Listed here are 11 point defects in crystals that contain aluminium with their change in volume per atom and distance to the site's neighbours. These are calculated values, obtained with MACE-MPA-0 in MACE, not measurements.

| crystal | crystal structure | defect | change in volume (%) | mean distance to neighbours (Å) |
|---|---|---|---|---|
| TiNbAlC | P-3m1 | 12.5% V | -1.39 | 2.06 |
| AlGaO3 | R-3 | Zn-doped, cell of 40 atoms | 0.80 | 2.11 |
| Al4CdO7 | C2/c | 6.25% Hg | 2.48 | 2.21 |
| Y2ScAlN4 | R-3m | C-doped, cell of 32 atoms | 1.12 | 2.32 |
| BaAl2P2 | P6_3/mmc | 6.25% Ge | 0.84 | 2.49 |
| NbAlCo2 | Heusler | Ge-doped, cell of 32 atoms | -0.06 | 2.57 |
| AlIr | CsCl type | Fe-doped, cell of 32 atoms | 0.19 | 2.61 |
| Al2Ga2SbAs3 | Fmm2 | Mg-doped, cell of 32 atoms | 1.26 | 2.62 |
| NaAlSi | P4/nmm | Ga-doped, cell of 24 atoms | 0.66 | 2.67 |
| AlBSb2 | R3m | Ge-doped, cell of 28 atoms | 3.67 | 2.72 |
| YAl2 | cubic Laves | Ga-doped, cell of 24 atoms | -0.31 | 2.79 |

The largest distance to the site's neighbours in the table belongs to Ga-doped YAl2 (2.79 Å). The smallest distance to the site's neighbours belongs to TiNbAlC with 12.5% V (2.06 Å). The distance to the site's neighbours does not follow the change in volume per atom in any clear way across the crystals listed.